### Table of density, formation energy and lattice parameter a for crystals of space group I4_1/a that contain oxygen

For 9 crystals of space group I4_1/a that contain oxygen, PBE calculations in GPAW 26.7.0 yield the density, formation energy and lattice parameter a shown in the table. Unlike the other columns, the mean atomic mass follows from the formula rather than from the calculations.

| crystal | density (g/cm³) | formation energy (eV/atom) | mean atomic mass (u) | a (Å) |
|---|---|---|---|---|
| ZrTiO4 | 5.138 | -3.2127 | 33.85 | 4.988 |
| LuVO4 | 6.863 | -2.8898 | 48.32 | 5.019 |
| SrWO4 | 6.096 | -2.6728 | 55.91 | 5.488 |
| BaWO4 | 6.111 | -2.6624 | 64.19 | 5.696 |
| CaWO4 | 5.899 | -2.6474 | 47.99 | 5.304 |
| HfGeO4 | 8.176 | -2.5351 | 52.52 | 4.910 |
| ZrGeO4 | 5.873 | -2.5272 | 37.98 | 4.913 |
| SnSiO4 | 5.761 | -1.9639 | 35.13 | 4.710 |
| BaTeO4 | 5.147 | -1.7451 | 54.82 | 5.747 |

BaTeO4 has the largest lattice parameter a in the table, at 5.747 Å, and SnSiO4 the smallest, at 4.710 Å. In general, where the lattice parameter a is larger, the mean atomic mass is higher too. One exception is ZrTiO4 compared with HfGeO4. Its lattice parameter a is larger (4.988 Å against 4.910 Å), while its mean atomic mass is lower (33.85 u against 52.52 u). The mean lattice parameter a is 5.496 Å over the 3 crystals that contain tungsten and 5.048 Å over the others. Moving one element down its group, the lattice parameter a rises at each step: CaWO4 5.304 Å, SrWO4 5.488 Å, BaWO4 5.696 Å.